**Calculated formation energy, longitudinal speed of sound, mean nearest-neighbour distance and minimum optical phonon frequency of crystals of space group P-6m2**

We calculated the formation energy, longitudinal speed of sound, mean nearest-neighbour distance and minimum optical phonon frequency for 20 crystals of space group P-6m2 with MACE-MPA-0 in MACE 0.3.16. The results are given in the table.

| crystal | formation energy (eV/atom) | longitudinal speed of sound (km/s) | mean nearest-neighbour distance (Å) | min. optical phonon at Γ (cm⁻¹) |
|---|---|---|---|---|
| InAgSb2 | 0.0649 | 2.971 | 2.96 | 32.3 |
| InAgSn2 | 0.0557 | 2.731 | 2.94 | 34.6 |
| Th2Au3Pd | -0.7309 | 3.013 | 2.92 | 39.3 |
| InAu6Sn | -0.0870 | 2.660 | 2.92 | 22.2 |
| Y2Te2O | -1.8997 | 3.299 | 2.74 | 13.3 |
| Lu2Se2S | -1.6726 | 3.738 | 2.73 | 20.7 |
| PtIr9 | 0.0814 | 4.986 | 2.73 | 27.5 |
| Hf4BiAsP2 | -1.0004 | 4.547 | 2.64 | 65.2 |
| Mg3BiAs2P | -0.1986 | 3.896 | 2.61 | 36.0 |
| InNi2Ag | 0.0839 | 4.015 | 2.60 | 41.9 |
| CoIrRu2 | 0.0699 | 6.270 | 2.60 | 112.7 |
| Co2NiPd | 0.0955 | 5.869 | 2.52 | 95.7 |
| TaAlCo6 | -0.1809 | 5.372 | 2.49 | 76.3 |
| Cr3Fe3Sn2 | 0.2010 | 4.660 | 2.42 | 84.3 |
| Co4GeSn | 0.0531 | 5.037 | 2.41 | -89.1 |
| HfTiN2 | -1.7264 | 6.906 | 2.21 | 179.7 |
| Li6CS | -0.2963 | 6.904 | 2.19 | 129.2 |
| Lu2GaInO6 | -2.8370 | 5.561 | 2.07 | -45.7 |
| AlGaAg2O4 | -1.7274 | 5.944 | 2.02 | 28.3 |
| In2CdGeO6 | -1.4537 | 4.381 | 2.01 | -155.8 |

As a rule, though not without exceptions, the crystals with the larger mean nearest-neighbour distance were those with the lower longitudinal speed of sound. Comparing CoIrRu2 with In2CdGeO6 gave a counterexample. The mean nearest-neighbour distance of CoIrRu2, 2.60 Å, was larger than that of In2CdGeO6, 2.01 Å, whereas its longitudinal speed of sound, 6.270 km/s, was higher than the 4.381 km/s found for In2CdGeO6. For the 6 entries that contain indium, the mean longitudinal speed of sound came to 3.720 km/s, whereas the other entries gave 5.031 km/s. A negative number in the phonon table did not mean a frequency below zero. It stood for an imaginary frequency, which told us that this form of the structure was not stable.